### Calculated density of states near the Fermi level and Fermi velocity of crystals that contain silver

For this exercise I calculated the density of states near the Fermi level and Fermi velocity of 16 crystals that contain silver with PBE, running FLEUR, and collected the results in the table below. All calculations start from structures relaxed with another method, PBEsol. Only the mean atomic mass is not a calculated result here. The formula determines it.

```
crystal	structure	DOS within 0.2 eV of the Fermi level (states/eV per atom)	mean atomic mass (u)	mean Fermi velocity (×10⁵ m/s)
AlCoAg	I4mm	0.5	65	4.347
LiTiAg2	Heusler	1.0	68	2.952
Co2NiAg	R3m	0.9	71	3.230
Co2CuAg	P-6m2	1.0	72	3.300
CoCu2Ag	P-6m2	0.7	73	4.494
Ca2AgSn	Amm2	0.5	77	4.299
TiAg	I4_1/amd	0.9	78	2.710
CoCuAg2	Pmm2	0.9	85	2.739
InCuAg	half-Heusler	0.4	95	11.784
Ca2AgPb	Amm2	0.5	99	4.379
InAg3	P-3m1	0.3	110	10.750
Ag3Sb	Cu3Au type	0.3	111	10.607
TaAg3	Cu3Au type	1.8	126	2.211
AgIr	Cmmm	1.0	150	4.056
AgAu2Sn	P-6m2	0.5	155	7.976
AgPb3	I4/mmm	0.4	182	9.990
```

On the whole, Fermi velocity falls as density of states near the Fermi level rises in this table, though not in every case. There are exceptions, such as Co2CuAg and TiAg: Co2CuAg has the higher density of states near the Fermi level (1.0 states/eV per atom against 0.9 states/eV per atom), yet its Fermi velocity is higher (3.300 ×10⁵ m/s against 2.710 ×10⁵ m/s). Of all entries, InCuAg has the highest Fermi velocity, at 11.784 ×10⁵ m/s, and TaAg3 the lowest, at 2.211 ×10⁵ m/s.